For 8 crystals that contain tin, the formation energy, minimum optical phonon frequency, volume per atom and maximum zone-centre phonon frequency without LO shift listed in the table are results of calculations carried out with UPET at the PET-OMat-S level.

\begin{tabular}{lrrrr}
\hline
crystal & formation energy (eV/atom) & min. optical phonon at Γ (cm⁻¹) & volume per atom (Å³) & max. phonon at Γ, no LO shift (cm⁻¹) \\
\hline
Co3Ni3Sn2 (Pmm2) & -0.019 & 95.76 & 12.961 & 253.0 \\
Co2NiCuSn2 (Immm) & 0.066 & 82.39 & 14.643 & 238.7 \\
SnP3 (R-3m) & -0.032 & 70.10 & 21.449 & 392.5 \\
MgSnSe2 (R-3m) & -0.793 & 56.67 & 24.593 & 219.6 \\
CuAuSn2 (Pmma) & -0.099 & 31.81 & 21.795 & 191.2 \\
Sn2PbS3 (P-3m1) & -0.465 & -30.02 & 25.660 & 222.5 \\
Ni3PtSn4 (R3m) & -0.161 & -78.99 & 17.864 & 202.5 \\
SrMg2SnH8 (P-3m1) & 0.062 & -306.85 & 16.590 & 1455.4 \\
\hline
\end{tabular}

The volume per atom spans the range from 12.961 Å³ for Co3Ni3Sn2 to 25.660 Å³ for Sn2PbS3. The data suggest that the volume per atom is generally smaller in crystals whose formation energy is higher. One pair that goes against it is Co2NiCuSn2 and Co3Ni3Sn2. Although Co2NiCuSn2 has the higher formation energy, 0.066 eV/atom compared with -0.019 eV/atom, its volume per atom of 14.643 Å³ is larger than the 12.961 Å³ of Co3Ni3Sn2. Those 3 crystals in the table that contain nickel show a mean volume per atom of 15.156 Å³, the rest one of 22.017 Å³. Imaginary phonon frequencies appear in the table with a negative sign. Wherever they occur, the structure in its present form is not stable.